# Crystals of space group R-3c that contain oxygen: minimum direct gaps

Below are the minimum direct gaps of 7 crystals of space group R-3c that contain oxygen. We calculated them with LDA, using GPAW. The calculations used structures already relaxed with a different method, PBE. Unlike the other values, the mean atomic mass is simply worked out from the formula.

| crystal | mean atomic mass (u) | minimum direct gap (eV) |
|---|---|---|
| Al2O3 | 20.39 | 5.808 |
| MgCO3 | 16.86 | 5.486 |
| YAlO3 | 32.78 | 5.002 |
| ZnCO3 | 25.08 | 4.393 |
| LiTaO3 | 47.18 | 3.179 |
| Ga2O3 | 37.49 | 2.499 |
| In2O3 | 55.53 | 0.909 |

The minimum direct gap ranges from 0.909 eV for In2O3 to 5.808 eV for Al2O3. On the whole, a crystal with a higher mean atomic mass has a smaller minimum direct gap. This is a tendency, not a law. Al2O3 is an exception. Its mean atomic mass is higher than that of MgCO3 (20.39 u against 16.86 u). Yet its minimum direct gap is larger: 5.808 eV against 5.486 eV. Look at this series, where one element moves down a group: Al2O3 5.808 eV, Ga2O3 2.499 eV, In2O3 0.909 eV. The minimum direct gap falls at every step.